Table of distance to the site's neighbours and substitution energy for arsenic-doped crystals

Calculated distance to the site's neighbours and substitution energy of 9 arsenic-doped crystals (PBE, VASP).

| crystal | crystal structure | defect | mean distance to neighbours (Å) | substitution energy (eV) |
|---|---|---|---|---|
| LiFeP | P4/nmm | As-doped, cell of 24 atoms | 2.33 | 0.689 |
| Zr2Ge2PCl | P4mm | As-doped, cell of 24 atoms | 2.76 | −0.002 |
| Sb | R-3m | As-doped, cell of 32 atoms | 2.77 | 0.067 |
| CuSi2P3 | P3m1 | As-doped, cell of 24 atoms | 2.43 | 0.350 |
| PtIrSi2 | Pmn2_1 | As-doped, cell of 32 atoms | 2.65 | 1.254 |
| SiGeSn | P3m1 | As-doped, cell of 24 atoms | 2.66 | 0.143 |
| ZnCdO2 | R3m | As-doped, cell of 28 atoms | 2.50 | 4.339 |
| Co3RhSi4 | R3 | As-doped, cell of 32 atoms | 2.64 | 1.356 |
| CoGe | P2_13 | As-doped, cell of 32 atoms | 2.67 | 0.320 |

The substitution energy is highest for As-doped ZnCdO2 (4.339 eV) and lowest for As-doped Zr2Ge2PCl (−0.002 eV). On the whole, the substitution energy is lower where the distance to the site's neighbours is larger. Compared with As-doped CuSi2P3, As-doped PtIrSi2 has the larger distance to the site's neighbours (2.65 Å against 2.43 Å), yet its substitution energy of 1.254 eV is higher than the 0.350 eV of As-doped CuSi2P3. As-doped ZnCdO2 and As-doped LiFeP also depart from the tendency: the distance to the site's neighbours of As-doped ZnCdO2 is larger (2.50 Å against 2.33 Å), but its substitution energy is higher (4.339 eV against 0.689 eV).

Only neutral defects are considered, and atoms are exchanged with the pure elements.